Computed densities of crystals that contain osmium

For 6 crystals that contain osmium I ran WC calculations in SIESTA 5.4.2. The table gives the resulting densities. The mean atomic mass column comes straight from the formula.

```
crystal,structure,density (g/cm³),mean atomic mass (u)
OsS2,Pa-3,9.485,85
LaOs3Si2,P6/mmm,12.620,128
Al3GaOs2,C2,10.502,89
OsAs2,Pnnm,10.931,113
Ca2AgOsO6,Fm-3m,5.870,47
Ca2LiOsO6,Fm-3m,5.590,37
```

Of all entries, LaOs3Si2 has the highest density (12.620 g/cm³) and Ca2LiOsO6 the lowest (5.590 g/cm³). The order by density and the order by mean atomic mass agree without exception.